**Films with (0001) faces: mean nearest-neighbour distance, work function and density of states near the Fermi level**

Here we look at 19 films with (0001) faces. Their mean nearest-neighbour distance, work function and density of states near the Fermi level were calculated in GPAW 26.7.0 with PBEsol, and the table below shows the results.

```
crystal          crystal structure                     film  mean nearest-neighbour distance (Å)  work function (eV)  DOS within 0.2 eV of the Fermi level (states/eV per atom)
ZnAg2(0001)                      –   7 Å, Ag at the surface                                 2.61                4.90                                                       0.30
TaSiAs(0001)                     –   9 Å, As at the surface                                 2.59                4.47                                                       0.33
Cu(0001)                         –  10 Å, Cu at the surface                                 2.52                4.94                                                       0.36
GaIn2Ni2(0001)                   –  10 Å, Ga at the surface                                 2.52                4.61                                                       0.41
MgTl2(0001)                      –   7 Å, Tl at the surface                                 2.96                3.73                                                       0.42
Al(0001)                  P6_3/mmc                   16.5 Å                                 2.83                4.18                                                       0.42
In3Ni2(0001)                     –  10 Å, In at the surface                                 2.62                4.17                                                       0.45
Ga2Pt2Ge(0001)                   –  10 Å, Ge at the surface                                 2.58                4.54                                                       0.47
Ga10Sn3C2(0001)                  –  12 Å, Sn at the surface                                 2.20                4.77                                                       0.48
Li5Sn2(0001)                  R-3m                   13.2 Å                                 2.80                3.43                                                       0.49
TaSi2(0001)                 P6_222                   10.9 Å                                 2.58                4.25                                                       0.71
Co(0001)                         –   8 Å, Co at the surface                                 2.40                5.13                                                       0.79
AgPd2(0001)                      –   7 Å, Pd at the surface                                 2.79                5.41                                                       0.96
WMo2(0001)               CdI2 type                    5.4 Å                                 2.53                4.01                                                       1.15
Ti2O3(0001)                   R-3c                    6.9 Å                                 1.91                3.13                                                       1.21
TiTa2(0001)                  P-3m1                    5.7 Å                                 2.68                3.90                                                       1.37
CoNi2(0001)              CdI2 type                    6.0 Å                                 2.42                4.98                                                       1.38
Ti(0001)                         –   9 Å, Ti at the surface                                 2.71                4.55                                                       1.69
Rh(0001)                         –   9 Å, Rh at the surface                                 2.65                5.37                                                       2.01
```

A plot of the density of states near the Fermi level against the work function would show the points scattered without a clear trend.